Calculated maximum atomic spin moments for crystals of two elements

For 9 crystals of two elements, we calculated the maximum atomic spin moments with LAK, using VASP. The results are collected in the following table. All calculations start from structures relaxed beforehand with PBEsol. The mean atomic mass is taken from the formula of each crystal rather than from the calculations.

| crystal | max. spin moment of an atom (μB) | mean atomic mass (u) |
|---|---|---|
| MnBi (NiAs type) | 3.87 | 132 |
| Co3Au (Cu3Au type) | 2.03 | 93 |
| FeSb (Cmcm) | 2.35 | 89 |
| Co7Pt (Fmm2) | 1.95 | 76 |
| V2Se5 (Pmmn) | 1.34 | 71 |
| Co3Rh (P-6m2) | 1.98 | 70 |
| V5Si3 (P6_3/mcm) | 0.74 | 42 |
| NiF2 (rutile) | 1.76 | 32 |
| VO2 (Pnma) | 1.10 | 28 |

In most cases, the crystal with the higher mean atomic mass also has the larger maximum atomic spin moment. This does not hold for Co3Au and FeSb. The mean atomic mass of Co3Au is higher (93 u against 89 u), but its maximum atomic spin moment of 2.03 μB is smaller than the 2.35 μB of FeSb.